# Crystals of space group P2/m: computed lattice parameter b and density of states near the Fermi level

The table below lists the lattice parameter b and density of states near the Fermi level of 10 crystals of space group P2/m, calculated with r2SCAN+D3(BJ) in the unnamed code.

| crystal | b (Å) | DOS within 0.2 eV of the Fermi level (states/eV per atom) |
|---|---|---|
| TiNb2Re | 4.54 | 0.970 |
| TaPtTe4 | 3.88 | 0.561 |
| TaPtS4 | 3.51 | 0.543 |
| TaPtSe4 | 3.64 | 0.509 |
| NbSnS4 | 3.53 | 0.434 |
| ScTaSb2Cl2 | 3.15 | 0.395 |
| ScTaBi2Cl2 | 3.22 | 0.378 |
| HfPtTe4 | 4.01 | 0.253 |
| HfPtTe2Se2 | 3.84 | 0.143 |
| ZrHfTe2Se2 | 3.87 | 0.081 |

The lowest density of states near the Fermi level is obtained for ZrHfTe2Se2 (0.081 states/eV per atom) and the highest density of states near the Fermi level for TiNb2Re (0.970 states/eV per atom). When density of states near the Fermi level is compared with lattice parameter b, no clear pattern is found for these crystals. The series TaPtS4 0.543 states/eV per atom, TaPtSe4 0.509 states/eV per atom, TaPtTe4 0.561 states/eV per atom differs only in one element, taken from successive rows of the same group. No steady trend in density of states near the Fermi level is found along it.

Not all of these crystals are necessarily accessible in practice. Such calculations cannot show this, and some of the structures are hypothetical.